The following table gives the outward shift of the neighbours and maximum shift of a host atom of 8 point defects in crystals that contain indium, as calculated in VASP 6.6.1 with PBEsol.

| crystal | crystal structure | defect | mean outward shift of neighbours (Å) | max. shift of a host atom (Å) |
|---|---|---|---|---|
| AlGa2InO6 | R3 | Ga-on-Al antisite, cell of 40 atoms | 0.05 | 0.1 |
| InAg6Sn | P4/mmm | Ag vacancy (next to 8 Ag, 2 In and 2 Sn), cell of 31 atoms | −0.04 | 0.1 |
| GaInAg2O4 | P2/m | In-on-Ga antisite, cell of 32 atoms | 0.14 | 0.2 |
| GaInN2 | P3m1 | N vacancy (site 1 of 6), cell of 35 atoms | −0.10 | 0.2 |
| LiInO | P4/mmm | O vacancy, cell of 23 atoms | 0.16 | 0.2 |
| InAs | zinc blende | As vacancy, cell of 31 atoms | −0.30 | 0.3 |
| Ga4InAs5 | R3m | As vacancy (site 2 of 5), cell of 29 atoms | −0.34 | 0.5 |
| GaInBP3 | P3m1 | B vacancy, cell of 23 atoms | −0.59 | 0.6 |

In most cases, a larger maximum shift of a host atom goes together with a smaller outward shift of the neighbours. Comparing the O vacancy in LiInO with the Ag vacancy in InAg6Sn shows an exception. The maximum shift of a host atom of the O vacancy in LiInO is larger (0.2 Å against 0.1 Å), while its outward shift of the neighbours is larger (0.16 Å against −0.04 Å).